# Table of formation energy, volume per atom, minimum optical phonon frequency and band gap for crystals of space group P-42m

This table collects calculated formation energy, volume per atom, minimum optical phonon frequency and band gap for 13 crystals of space group P-42m, obtained with PBEsol in the unnamed plane-wave code.

| crystal | formation energy (eV/atom) | volume per atom (Å³) | min. optical phonon at Γ (cm⁻¹) | band gap (eV) |
|---|---|---|---|---|
| Ga5InAs2N8 | -0.011 | 12.80 | -253.82 | 0.0 |
| Si14SnPb | 0.123 | 21.76 | 62.26 | 0.0 |
| InAuO | -0.150 | 19.66 | -61.91 | 0.0 |
| LiInO | -0.955 | 16.37 | -185.89 | 0.0 |
| Si14GeSn | 0.037 | 20.94 | 81.55 | 0.2 |
| CaAl2Te4 | -0.625 | 35.83 | 45.80 | 1.2 |
| YAl2InN4 | -0.977 | 13.29 | 134.71 | 1.3 |
| LiTaCu2Se4 | -0.644 | 24.15 | 72.16 | 1.5 |
| LiTaCu2S4 | -0.812 | 22.19 | 89.03 | 1.9 |
| Al2GaInN4 | -0.820 | 11.83 | 152.87 | 1.9 |
| Sc2Ga5InN8 | -0.727 | 12.53 | 108.11 | 2.0 |
| ScAl2InN4 | -1.081 | 12.48 | 167.44 | 2.3 |
| HfTi3O8 | -3.145 | 9.96 | -149.62 | 2.5 |

In this table, the band gap tends to fall as the formation energy rises. Compare LiTaCu2Se4 and LiInO: the formation energy is -0.644 eV/atom for LiTaCu2Se4 and -0.955 eV/atom for LiInO, yet the band gap of LiTaCu2Se4, 1.5 eV, is larger than that of LiInO, 0.0 eV. Band gaps from PBEsol are usually lower than the measured ones. Negative values in the phonon table denote imaginary frequencies. An imaginary frequency means the structure is not stable in this form.